### A table of band gap and effective electron mass for crystals that contain silicon

The following table gives 15 crystals that contain silicon together with their band gap and effective electron mass, as obtained from PBEsol calculations run in VASP.

\begin{tabular}{lrrr}
\hline
crystal & structure & band gap (eV) & electron mass (mₑ) \\
\hline
Mg4Si3SnN8 & P3m1 & 0.8 & 0.24 \\
Hf4SiGeN8 & C2/m & 0.9 & 0.35 \\
Ti2Pt2SiGe & R3m & 0.9 & 0.54 \\
Hf2SiN4 & Imma & 1.0 & 0.34 \\
SiGeSnN4 & Cm & 1.1 & 0.28 \\
MgCuAgSiS4 & I-4 & 1.5 & 0.22 \\
Si4GeSn2PbO16 & Cm & 1.5 & 0.31 \\
TiSiGeN4 & Pm & 1.9 & 1.34 \\
Si2GeN4 & R3m & 2.5 & 0.37 \\
TiSi2SnO8 & I-4m2 & 2.8 & 2.24 \\
Mg2Si2GeO8 & C2/m & 3.3 & 0.42 \\
TiSi2O6 & C2/c & 3.5 & 7.50 \\
Li2Ta2SiGeO10 & C2 & 3.8 & 1.09 \\
ZrSi2O6 & C2 & 5.2 & 0.60 \\
Li2BeSiO4 & C222\_1 & 5.7 & 0.56 \\
\hline
\end{tabular}

The effective electron mass ranges from 0.22 mₑ for MgCuAgSiS4 up to 7.50 mₑ for TiSi2O6. A larger effective electron mass and a larger band gap tend to go together in these crystals, even if not every crystal fits the pattern. Not every pair follows this pattern. Compare Hf4SiGeN8 and MgCuAgSiS4: Hf4SiGeN8 has the larger effective electron mass, 0.35 mₑ to 0.22 mₑ, and still its band gap, 0.9 eV, is smaller than the 1.5 eV of MgCuAgSiS4. We see a further exception when Ti2Pt2SiGe is compared with Si4GeSn2PbO16. Here Ti2Pt2SiGe has the larger effective electron mass, 0.54 mₑ against 0.31 mₑ for Si4GeSn2PbO16. Its band gap, however, is smaller: 0.9 eV for Ti2Pt2SiGe and 1.5 eV for Si4GeSn2PbO16. Averaged over the 4 crystals that contain titanium, the effective electron mass is 2.91 mₑ. For the remaining crystals the average is 0.43 mₑ.